The substitution energy, maximum gap near the Fermi level and distance to the site's neighbours shown here for 6 point defects in crystals that contain selenium are calculated values. The unnamed code was used, with HSE06 as the method.

\begin{tabular}{lrrrrr}
\hline
crystal & crystal structure & defect & substitution energy (eV) & max. gap near the Fermi level (eV) & mean distance to neighbours (Å) \\
\hline
In5AgSe4S4 & P-42m & Al-doped, cell of 28 atoms & -1.0 & 1.225 & 2.357 \\
MgSe & wurtzite & Ag-doped, cell of 48 atoms & 3.7 & 2.576 & 2.632 \\
Al4SeC2S & I-4 & Cl-doped, cell of 64 atoms & 1.1 & 2.200 & 2.564 \\
Mo3Se4 & R-3 & Te-doped, cell of 28 atoms & 0.5 & 1.431 & 2.719 \\
Bi2SeO2 & I4/mmm & Fe-doped, cell of 25 atoms & 0.1 & 1.101 & 1.967 \\
GeSe2 & I-42d & Te-doped, cell of 48 atoms & 0.5 & 2.487 & 2.561 \\
\hline
\end{tabular}

When the crystals are compared by distance to the site's neighbours, those with the larger values are mostly found to have a higher substitution energy too. Te-doped Mo3Se4 and Cl-doped Al4SeC2S go against this. Although the distance to the site's neighbours of Te-doped Mo3Se4 (2.719 Å) is larger than that of Cl-doped Al4SeC2S (2.564 Å), a lower substitution energy is obtained for Te-doped Mo3Se4: 0.5 eV against 1.1 eV. The largest distance to the site's neighbours in the table is found for Te-doped Mo3Se4 (2.719 Å), the smallest for Fe-doped Bi2SeO2 (1.967 Å). All defects are taken as neutral. Their energies are given for atoms exchanged with the pure elements.